# C-axis product of resistivity and mean free path, formation energy and c-axis Drude plasma energy of crystals of space group P3m1

For 14 crystals of space group P3m1, we calculated the c-axis product of resistivity and mean free path, formation energy and c-axis Drude plasma energy with PBE+D3(BJ), using VASP. The results are collected in the following table. No calculation is involved in the mean atomic mass. It is fixed by the formula. Not all of these crystals may be possible to make, and calculations of this kind can't tell us which. Some exist only on paper.

<table>
<tr><th>crystal</th><th>mean atomic mass (u)</th><th>c-axis product of resistivity and mean free path (×10⁻¹⁶ Ω m²)</th><th>formation energy (eV/atom)</th><th>c-axis Drude plasma energy (eV)</th></tr>
<tr><td>ZrTeSe</td><td>99.27</td><td>187.8</td><td>-1.112</td><td>0.930</td></tr>
<tr><td>NbWSeS3</td><td>75.32</td><td>126.8</td><td>-0.954</td><td>1.175</td></tr>
<tr><td>ZrMoTeS3</td><td>68.49</td><td>327.6</td><td>-0.944</td><td>0.311</td></tr>
<tr><td>HfMoTeS3</td><td>83.04</td><td>1149.3</td><td>-0.929</td><td>0.231</td></tr>
<tr><td>NbWSe2S2</td><td>83.13</td><td>175.2</td><td>-0.864</td><td>0.905</td></tr>
<tr><td>TaWSe2S2</td><td>97.81</td><td>220.3</td><td>-0.851</td><td>0.868</td></tr>
<tr><td>TiPtSe3S</td><td>85.32</td><td>103.2</td><td>-0.784</td><td>1.218</td></tr>
<tr><td>NbMoTe2Se2</td><td>100.33</td><td>1101.0</td><td>-0.536</td><td>0.239</td></tr>
<tr><td>TaMoTe2Se2</td><td>115.01</td><td>565.1</td><td>-0.487</td><td>0.275</td></tr>
<tr><td>PtTeS</td><td>118.25</td><td>29.8</td><td>-0.394</td><td>2.720</td></tr>
<tr><td>PtTeSe</td><td>133.88</td><td>22.4</td><td>-0.384</td><td>3.628</td></tr>
<tr><td>Pt2TeSe3</td><td>125.78</td><td>27.0</td><td>-0.370</td><td>3.080</td></tr>
<tr><td>ReMoTe2S2</td><td>100.25</td><td>336.5</td><td>-0.343</td><td>0.590</td></tr>
<tr><td>PdTeSe</td><td>104.33</td><td>15.8</td><td>-0.334</td><td>4.895</td></tr>
</table>

On the whole, a larger c-axis product of resistivity and mean free path tends to come with a lower c-axis Drude plasma energy. ZrTeSe and NbWSe2S2 go against this tendency. With a c-axis product of resistivity and mean free path of 187.8 ×10⁻¹⁶ Ω m², ZrTeSe is above NbWSe2S2 (175.2 ×10⁻¹⁶ Ω m²), while the c-axis Drude plasma energy of ZrTeSe, 0.930 eV, is higher than that of NbWSe2S2, 0.905 eV. Among the entries, 5 crystals contain molybdenum. Their c-axis product of resistivity and mean free path averages 695.9 ×10⁻¹⁶ Ω m², and that of the other crystals 100.9 ×10⁻¹⁶ Ω m².